Mean nearest-neighbour distance and formation energy in a set of crystals that contain zinc

The mean nearest-neighbour distance and formation energy shown here for 9 crystals that contain zinc were obtained by calculation, with LDA as the method and CP2K as the program. The mean atomic mass comes straight from the formula and is not an outcome of the calculations.

```
crystal	mean nearest-neighbour distance (Å)	mean atomic mass (u)	formation energy (eV/atom)
Mg2Zn (antifluorite)	2.75	38.0	0.0509
MgZn2CdO4 (C2)	1.96	41.4	-1.7315
InGaZnO4 (Imma)	2.01	44.8	-1.8646
La2ZnSnO6 (R-3)	2.10	55.8	-2.7402
ZnCd2O3 (C2/m)	2.08	56.4	-1.0114
Zn2PBr (P-6m2)	2.46	60.4	-0.1862
Zn4TeSe3 (Pmm2)	2.44	78.3	-0.6048
MnZnTe2 (R3m)	2.63	93.9	-0.1304
HgZnTe2 (P-4m2)	2.67	130.3	-0.2727
```

Of all the crystals listed, Mg2Zn has the largest mean nearest-neighbour distance (2.75 Å) and MgZn2CdO4 the smallest (1.96 Å). As a rule, though not a strict one, the crystals with a higher formation energy are also those with a larger mean nearest-neighbour distance. MgZn2CdO4 does not fit this tendency: its formation energy is higher than that of La2ZnSnO6 (-1.7315 eV/atom against -2.7402 eV/atom), yet its mean nearest-neighbour distance is smaller (1.96 Å against 2.10 Å).